Here we turn to 11 crystals that contain titanium. Their mean nearest-neighbour distance and formation energy, as listed in the table, come from calculations with PBE performed in the unnamed plane-wave code. The mean atomic mass is not a calculated result. It follows directly from the chemical formula.

| crystal | mean nearest-neighbour distance (Å) | mean atomic mass (u) | formation energy (eV/atom) |
|---|---|---|---|
| TiGe2 (Fddd) | 2.6408 | 64 | -0.4229 |
| Ti8Mn4BeOs3 (Pm-3m) | 2.6134 | 74 | -0.4082 |
| Zr3TiSe8 (Amm2) | 2.5747 | 79 | -1.1728 |
| BaSr2Ti3O9 (P-3m1) | 2.1409 | 40 | -3.1199 |
| La2TiCoO6 (Fm-3m) | 2.1113 | 48 | -2.7354 |
| BaTi3Pb2O9 (P3m1) | 2.0154 | 56 | -2.5617 |
| PbTiO3 (P4mm) | 1.9895 | 61 | -2.3168 |
| Ti2GeSnO8 (Immm) | 1.9441 | 35 | -2.2899 |
| HfTiGe2O8 (Cm) | 1.9186 | 42 | -2.3673 |
| Ti2CoNiO6 (R3) | 1.9157 | 31 | -2.0687 |
| TiSiO4 (P-42_1m) | 1.8142 | 23 | -2.7316 |

Where the mean atomic mass is higher, the mean nearest-neighbour distance is usually larger too. The tendency is not without exceptions. Thus PbTiO3 has a higher mean atomic mass than BaSr2Ti3O9 (61 u against 40 u), yet its mean nearest-neighbour distance is smaller: 1.9895 Å compared with 2.1409 Å.

In the case of Zr3TiSe8 and TiGe2, the trend fails as well. With 79 u, the mean atomic mass of Zr3TiSe8 is higher than that of TiGe2 (64 u), whereas the mean nearest-neighbour distance of Zr3TiSe8, at 2.5747 Å, is smaller than the 2.6408 Å of TiGe2. Within this set, TiGe2 shows the largest mean nearest-neighbour distance and TiSiO4 the smallest.